In the following table, 11 films with (001) faces are compared by their density of states near the Fermi level and work function, as calculated with optB88-vdW in CP2K. The crystal structures were relaxed beforehand with r2SCAN.

| crystal | crystal structure | film | DOS within 0.2 eV of the Fermi level (states/eV per atom) | work function (eV) |
|---|---|---|---|---|
| PdAs2(001) | Pa-3 | 12.0 Å | 0.315 | 5.10 |
| NbC(001) | rock salt | 11.1 Å | 0.369 | 4.15 |
| AuSn4(001) | Ccce | 9.8 Å | 0.422 | 4.45 |
| BaPt4Si4(001) | I4/m | 6.9 Å | 0.431 | 4.26 |
| PtGe(001) | Pnma | 9.1 Å | 0.441 | 4.84 |
| HfMo2Si6(001) | C222 | 6.5 Å | 0.536 | 4.46 |
| RhSn(001) | P2_13 | 7.7 Å | 0.617 | 4.67 |
| TiNbN2(001) | I4_1/amd | 4.3 Å | 0.705 | 3.26 |
| Nb2Mo3(001) | C2/m | 13.7 Å | 0.815 | 4.00 |
| RhRu2(001) | C2/m | 18.4 Å | 1.107 | 5.30 |
| Rh(001) | fcc | 17.0 Å | 1.408 | 5.44 |

Of the crystals listed, Rh(001) has the largest work function, at 5.44 eV, and TiNbN2(001) has the smallest, at 3.26 eV. For the crystals listed, the work function varies without any clear dependence on the density of states near the Fermi level.